### Point defects in crystals that contain aluminium compared by distance to the site's neighbours and change in volume per atom

Calculated values of distance to the site's neighbours and change in volume per atom for 12 point defects in crystals that contain aluminium follow. All runs used PET-OMat-S in UPET 0.3.1.

| crystal | crystal structure | defect | mean distance to neighbours (Å) | change in volume (%) |
|---|---|---|---|---|
| TiAl3 | I4/mmm | Ta-doped, cell of 36 atoms | 2.840 | 0.044 |
| AlAgSeS | R3m | As-doped, +3% biaxial strain in the (0001) plane, cell of 28 atoms | 2.549 | 0.371 |
| AlN | zinc blende | 6.25% Ge | 1.900 | −0.157 |
| Al2CS | R3m | 12.5% Ge | 2.002 | 0.007 |
| Zr2AlRh4Pb | R-3m | Sc-doped, cell of 32 atoms | 2.760 | −0.480 |
| AlAs | rock salt | 3.7% Zn | 2.696 | −0.016 |
| ZnAl | WC type | Sn-doped, cell of 36 atoms | 2.949 | 2.259 |
| NbAlO4 | C2/m | Sn-doped, cell of 36 atoms | 2.061 | 2.976 |
| AlWMo2 | Heusler | 25% Hg | 2.795 | 2.124 |
| Al2GaIn3N6 | Cm | Ge-doped, cell of 36 atoms | 1.939 | 0.487 |
| AlIn4P5 | R3m | 5% Ge | 2.532 | 0.727 |
| AlCo2Ni | I4/mmm | 11.1% Cd | 2.608 | 1.865 |

Distance to the site's neighbours and change in volume per atom show no clear relation in this table. Sc-doped Zr2AlRh4Pb and AlWMo2 with 25% Hg have nearly the same distance to the site's neighbours (2.760 Å and 2.795 Å) but clearly different change in volume per atom: −0.480 % against 2.124 %.